This entry recorded the mean nearest-neighbour distance and band gap of 9 films with (11-20) faces. All values were calculated at the PBEsol level with the unnamed plane-wave code.

<table>
<tr><th>crystal</th><th>crystal structure</th><th>film</th><th>mean nearest-neighbour distance (Å)</th><th>band gap (eV)</th></tr>
<tr><td>Al3Cu2(11-20)</td><td>P-3m1</td><td>4.1 Å</td><td>2.482</td><td>0.000</td></tr>
<tr><td>Al4GaSb5(11-20)</td><td>R3m</td><td>6.5 Å</td><td>2.657</td><td>0.000</td></tr>
<tr><td>Sc2Tl5Bi3Te10(11-20)</td><td>–</td><td>11 Å, Sc at the surface</td><td>3.003</td><td>0.490</td></tr>
<tr><td>Y2GaInN4(11-20)</td><td>R-3m</td><td>8.4 Å</td><td>2.123</td><td>0.797</td></tr>
<tr><td>Si2GeC(11-20)</td><td>P3m1</td><td>5.2 Å</td><td>2.054</td><td>0.000</td></tr>
<tr><td>ZnSnTeSe(11-20)</td><td>R3m</td><td>10.2 Å</td><td>2.549</td><td>1.025</td></tr>
<tr><td>Al2GaAs3(11-20)</td><td>P3m1</td><td>6.0 Å</td><td>2.442</td><td>0.196</td></tr>
<tr><td>TaSiC2(11-20)</td><td>R3m</td><td>6.4 Å</td><td>1.884</td><td>0.159</td></tr>
<tr><td>NaLiCl2(11-20)</td><td>R-3m</td><td>9.4 Å</td><td>2.507</td><td>4.659</td></tr>
</table>

No crystal in the table exceeded Sc2Tl5Bi3Te10(11-20) in mean nearest-neighbour distance, which came to 3.003 Å, and none fell below TaSiC2(11-20), at 1.884 Å. Between the mean nearest-neighbour distance and the band gap, the table revealed no consistent tendency. The mean nearest-neighbour distance was almost equal for ZnSnTeSe(11-20) (2.549 Å) and NaLiCl2(11-20) (2.507 Å), whereas the band gap was distinctly different (1.025 eV and 4.659 eV).